# Worked example: change in volume per atom and distance to the site's neighbours of point defects in crystals that contain silicon

Consider the 12 point defects in crystals that contain silicon in the table below, whose change in volume per atom and distance to the site's neighbours have been obtained from PET-OMAD-S calculations run in UPET 0.3.1.

```
crystal,crystal structure,defect,change in volume (%),mean distance to neighbours (Å)
Zr2Si,I4/mcm,6.25% Ta,-1.19,3.147
Si3Sn,C2/m,"As-doped, cell of 32 atoms",-1.18,2.522
MoSiC2,P6_3mc,6.25% N,-1.12,1.917
SiC,zinc blende,"P-doped, cell of 32 atoms",-0.66,1.820
Si,Ia-3,"Ga-doped, cell of 32 atoms",0.22,2.409
HfReSi,P-62m,11.1% Ga,0.46,2.700
TiCo2NiSi5,Imm2,"Zr-doped, cell of 36 atoms",1.55,2.638
Si5Ge7,P3m1,"In-doped, cell of 36 atoms",1.69,2.545
Ti2PtIrSi4,Pm,"25% Hf, +1.5% biaxial strain in the (100) plane",1.74,2.831
W2MoSi6,Fmmm,"In-doped, cell of 27 atoms",2.46,2.693
Y5Si3,P6_3/mcm,16.7% Bi,2.74,3.257
MoSi5C6,Cm,"P-doped, cell of 36 atoms",2.75,2.256
```

In this set of crystals, knowing the change in volume per atom tells us little about the distance to the site's neighbours. Although the change in volume per atom of Y5Si3 with 16.7% Bi (2.74 %) is close to that of P-doped MoSi5C6 (2.75 %), the two crystals differ clearly in distance to the site's neighbours, with 3.257 Å and 2.256 Å.